Nitrogen interstitials, calculated defect formation energy and maximum shift of a host atom

The table below gives the defect formation energy and maximum shift of a host atom of 10 nitrogen interstitials, which I calculated with r2SCAN in VASP.

```json
[
  {"crystal": "Ti", "crystal structure": "fcc", "defect": "N interstitial, cell of 28 atoms", "defect formation energy (eV)": -4.34, "max. shift of a host atom (Å)": 0.05},
  {"crystal": "Zr3N2", "crystal structure": "R-3c", "defect": "N interstitial, cell of 31 atoms", "defect formation energy (eV)": -3.47, "max. shift of a host atom (Å)": 0.12},
  {"crystal": "Mg", "crystal structure": "hcp", "defect": "N interstitial, cell of 37 atoms", "defect formation energy (eV)": -1.51, "max. shift of a host atom (Å)": 0.10},
  {"crystal": "TaNbN", "crystal structure": "P31m", "defect": "N interstitial, cell of 28 atoms", "defect formation energy (eV)": -1.41, "max. shift of a host atom (Å)": 0.13},
  {"crystal": "Rh", "crystal structure": "fcc", "defect": "N interstitial, cell of 28 atoms", "defect formation energy (eV)": 1.76, "max. shift of a host atom (Å)": 0.10},
  {"crystal": "Na3BN2", "crystal structure": "P2_1/c", "defect": "N interstitial, cell of 25 atoms", "defect formation energy (eV)": 2.40, "max. shift of a host atom (Å)": 0.33},
  {"crystal": "ScGaN2", "crystal structure": "P3m1", "defect": "N interstitial, cell of 37 atoms", "defect formation energy (eV)": 2.43, "max. shift of a host atom (Å)": 0.65},
  {"crystal": "Ge2SiN4", "crystal structure": "I-42d", "defect": "N interstitial, cell of 29 atoms", "defect formation energy (eV)": 4.49, "max. shift of a host atom (Å)": 0.56},
  {"crystal": "InGaZnO4", "crystal structure": "R3m", "defect": "N interstitial, cell of 29 atoms", "defect formation energy (eV)": 4.84, "max. shift of a host atom (Å)": 0.70},
  {"crystal": "AlN", "crystal structure": "zinc blende", "defect": "N interstitial, cell of 33 atoms", "defect formation energy (eV)": 8.79, "max. shift of a host atom (Å)": 0.51}
]
```

Where the maximum shift of a host atom is larger, the defect formation energy tends to be higher too. The N interstitial in ScGaN2 goes against this. Its maximum shift of a host atom is larger than that of the N interstitial in AlN (0.65 Å against 0.51 Å), yet its defect formation energy is lower (2.43 eV against 8.79 eV). At the top end of maximum shift of a host atom is the N interstitial in InGaZnO4 with 0.70 Å. At the bottom end is the N interstitial in Ti with 0.05 Å.